Below are calculated values for 11 films with (110) faces. The table gives the mean nearest-neighbour distance and surface energy, computed with PET-OMat-S in UPET.

| crystal | crystal structure | film | mean nearest-neighbour distance (Å) | surface energy (J/m²) |
|---|---|---|---|---|
| AlPd(110) | CsCl type | 4.4 Å | 2.61 | 1.1 |
| MnCo2Ge(110) | Heusler | 4.0 Å | 2.44 | 1.9 |
| GaAlP2(110) | Pmc2_1 | 10.0 Å | 2.34 | 0.7 |
| MgF2(110) | rutile | 9.8 Å | 1.97 | 0.7 |
| CoRu2Sn(110) | Heusler | 4.3 Å | 2.53 | 1.4 |
| HfC(110) | zinc blende | 3.5 Å | 2.07 | 1.9 |
| LiTiFePt(110) | F-43m | 4.2 Å | 2.52 | 1.5 |
| LiZn(110) | CsCl type | 4.3 Å | 2.66 | 0.5 |
| Ni(110) | fcc | 6.2 Å | 2.39 | 2.4 |
| NbMo(110) | CsCl type | 13.7 Å | 2.75 | 2.5 |
| GaAs(110) | zinc blende | 14.1 Å | 2.48 | 0.5 |

The mean nearest-neighbour distance does not follow the surface energy in any clear way here.